# Calculated mean nearest-neighbour distance and minimum direct gap for films with (100) faces that contain oxygen

Mean nearest-neighbour distance and minimum direct gap were calculated for 14 films with (100) faces that contain oxygen with PBEsol in the unnamed code and are collected below.

| crystal | crystal structure | film | mean nearest-neighbour distance (Å) | minimum direct gap (eV) |
|---|---|---|---|---|
| Ca4As2O(100) | I4/mmm | 4.5 Å | 2.5412 | 1.061 |
| Sr2TiO4(100) | I4/mmm | 3.9 Å | 2.0381 | 3.099 |
| Sr3SiO(100) | Pnma | 7.1 Å | 2.5714 | 0.168 |
| YNbO4(100) | P2_1 | 15.3 Å | 1.9946 | 2.668 |
| Bi2SO2(100) | Pnnm | 3.8 Å | 2.2478 | 1.693 |
| ZnO(100) | – | 11 Å, Zn at the surface | 1.8993 | 0.971 |
| MgTaNbO6(100) | P-42_1m | 4.7 Å | 1.8729 | 3.163 |
| HfSiO4(100) | Pmn2_1 | 7.5 Å | 1.7865 | 3.444 |
| PbO2(100) | Pbcn | 10.1 Å | 2.1214 | 0.242 |
| Sr2Ca2BiSbO(100) | I4mm | 4.8 Å | 2.6795 | 0.594 |
| Ba2SnPbO6(100) | I4/m | 5.9 Å | 2.1376 | 1.157 |
| TiGeO4(100) | Cmmm | 6.4 Å | 1.8270 | 2.626 |
| BaScIO2(100) | Cmcm | 9.1 Å | 2.3586 | 0.324 |
| LaTaSi2O8(100) | I-4m2 | 10.3 Å | 1.7297 | 3.144 |

The largest minimum direct gap belongs to HfSiO4(100) (3.444 eV) and the smallest to Sr3SiO(100) (0.168 eV). In most rows a larger minimum direct gap goes with a smaller mean nearest-neighbour distance. Ca4As2O(100) and PbO2(100) go against the trend. Minimum direct gap: 1.061 eV and 0.242 eV. Mean nearest-neighbour distance: 2.5412 Å and 2.1214 Å, so the mean nearest-neighbour distance of Ca4As2O(100) is larger. Another exception: the minimum direct gap of Bi2SO2(100) is larger than that of ZnO(100) (1.693 eV vs. 0.971 eV), yet the mean nearest-neighbour distance of Bi2SO2(100) is larger (2.2478 Å vs. 1.8993 Å).